## Transverse speed of sound, formation energy, shear modulus and longitudinal speed of sound of crystals that contain tungsten

What we had here were 13 crystals that contain tungsten, and for each of them we calculated the transverse speed of sound, formation energy, shear modulus and longitudinal speed of sound with PET-MAD-S 1.6, using UPET 0.3.1.

| crystal | structure | transverse speed of sound (km/s) | formation energy (eV/atom) | shear modulus (GPa) | longitudinal speed of sound (km/s) |
|---|---|---|---|---|---|
| V2W | cubic Laves | 2.64 | 0.004 | 79 | 5.23 |
| ReW3 | P2/m | 2.37 | 0.027 | 110 | 4.46 |
| W2MoSi6 | C2/m | 4.44 | −0.365 | 175 | 7.01 |
| WP | I4_1md | 3.02 | −0.385 | 112 | 5.72 |
| ScHfV2W2 | Imm2 | 2.39 | −0.017 | 63 | 4.61 |
| TaWSi2Ge2 | Amm2 | 3.61 | −0.128 | 139 | 5.72 |
| VWB4 | Pmmm | 4.33 | −0.449 | 175 | 7.21 |
| Ta2Nb2WC5 | R-3m | 3.38 | −0.530 | 136 | 6.05 |
| TiAlIrW | F-43m | 2.04 | −0.362 | 52 | 4.71 |
| TaWMo4 | Cmme | 2.75 | −0.035 | 97 | 4.94 |
| TiWMo2Ge8 | Pm | 3.41 | −0.132 | 102 | 5.65 |
| NbW | Cmmm | 2.27 | −0.043 | 70 | 4.44 |
| TaWC | P3m1 | 2.85 | −0.395 | 129 | 5.39 |

The highest longitudinal speed of sound in the table belonged to VWB4 (7.21 km/s), and the lowest longitudinal speed of sound belonged to NbW (4.44 km/s). We saw transverse speed of sound follow longitudinal speed of sound in the main, so that a higher longitudinal speed of sound usually went with a higher transverse speed of sound. TiAlIrW and ReW3 were among the cases that broke the trend. With 4.71 km/s, TiAlIrW had a longitudinal speed of sound that was higher than the 4.46 km/s of ReW3, and still its transverse speed of sound of 2.04 km/s was lower than the 2.37 km/s of ReW3.